# The electron affinity, minimum direct gap and ionisation energy of films that contain zirconium

In the following table, 12 films that contain zirconium are compared by their electron affinity, minimum direct gap and ionisation energy, each value calculated with HSE06@PBE in GPAW 26.7.0. The crystal structures had been relaxed beforehand with LDA.

| crystal | crystal structure | film | electron affinity (eV) | minimum direct gap (eV) | ionisation energy (eV) |
|---|---|---|---|---|---|
| Cs2ZrF6(10-10) | P-3m1 | 21.4 Å | 0.538 | 8.51 | 9.052 |
| ZrSiO4(110) | I4_1/amd | 7.0 Å | 2.738 | 6.30 | 9.036 |
| ZrHfO4(010) | Pc | 5.0 Å | 3.078 | 5.41 | 8.381 |
| CaZrO3(11-20) | P3m1 | 5.3 Å | 1.353 | 5.04 | 6.275 |
| ZrSi3O8(100) | Cmmm | 8.9 Å | 4.004 | 4.00 | 8.003 |
| Li2ZrMoO6(11-20) | R-3 | 7.6 Å | 4.037 | 3.91 | 7.896 |
| ZrO2(010) | P2_1/c | 10.4 Å | 1.274 | 3.41 | 4.686 |
| ZrSO(001) | P2_13 | 8.5 Å | 2.166 | 3.40 | 5.416 |
| ZrPbS3(010) | Pnma | 3.7 Å | 3.451 | 3.31 | 6.706 |
| Zr2SN2(11-20) | P6_3/mmc | 7.1 Å | 3.534 | 2.69 | 6.222 |
| Zr2TeSO2(100) | P2_1 | 11.6 Å | 3.670 | 2.35 | 5.752 |
| ZrSnS4(110) | Imma | 10.2 Å | 4.719 | 2.05 | 6.756 |

On the whole, a larger minimum direct gap goes with a higher ionisation energy in this table. An exception to the tendency is found in ZrO2(010) and ZrSnS4(110), where the minimum direct gap is larger for ZrO2(010) (3.41 eV versus 2.05 eV) while the ionisation energy of ZrO2(010) is lower (4.686 eV versus 6.756 eV). The ionisation energy spans from 4.686 eV for ZrO2(010) up to 9.052 eV for Cs2ZrF6(10-10).